The table that follows gathers 18 crystals that contain hafnium together with their volume per atom and transverse speed of sound. The values are not measured but calculated, with PET-MAD-S 1.6 as implemented in UPET 0.3.1.

| crystal | structure | volume per atom (Å³) | transverse speed of sound (km/s) |
|---|---|---|---|
| HfTiN2 | P-3m1 | 10.60 | 3.78 |
| Zr2Hf2NbC3N2 | Imm2 | 12.13 | 4.10 |
| ScHfB2 | Pmc2_1 | 13.12 | 3.61 |
| HfTiVN3 | P-3m1 | 9.96 | 3.99 |
| ScHfN2 | R-3m | 11.50 | 4.25 |
| HfTiCN | P3m1 | 10.96 | 3.84 |
| Hf2Zn | I4/mmm | 19.42 | 1.92 |
| HfSnTe2S2 | Imma | 27.56 | 1.81 |
| Na2Hf3Cl8 | R3m | 23.25 | 1.93 |
| HfWN2 | Ama2 | 10.86 | 3.85 |
| Hf3CuN4 | Pm-3m | 11.14 | 3.54 |
| Hf2Ti2SeS7 | Cm | 21.66 | 2.48 |
| Hf3CN2 | P-3m1 | 11.96 | 3.35 |
| YZrHf2 | P-6m2 | 24.64 | 2.21 |
| HfWO4 | P4/mmm | 10.30 | 3.56 |
| Hf2NbCN2 | Imm2 | 11.64 | 3.40 |
| HfPdSn | half-Heusler | 21.01 | 2.40 |
| Zr5HfC3N3 | Cm | 12.47 | 4.20 |

The highest transverse speed of sound in the table belongs to ScHfN2 and the lowest to HfSnTe2S2. I find that transverse speed of sound and volume per atom tend to move in opposite directions: where the transverse speed of sound is higher, the volume per atom is usually smaller.

A counterexample: Zr5HfC3N3 (transverse speed of sound 4.20 km/s, volume per atom 12.47 Å³) and HfWO4 (transverse speed of sound 3.56 km/s, volume per atom 10.30 Å³). The transverse speed of sound of Zr5HfC3N3 is higher, yet its volume per atom is larger. Likewise, Zr2Hf2NbC3N2 has a higher transverse speed of sound than HfTiN2, at 4.10 km/s against 3.78 km/s, while its volume per atom of 12.13 Å³ is nonetheless larger than the value of 10.60 Å³ for HfTiN2. Among the crystals that contain nitrogen, of which there are 10, the transverse speed of sound averages 3.83 km/s, while among the rest it averages 2.49 km/s.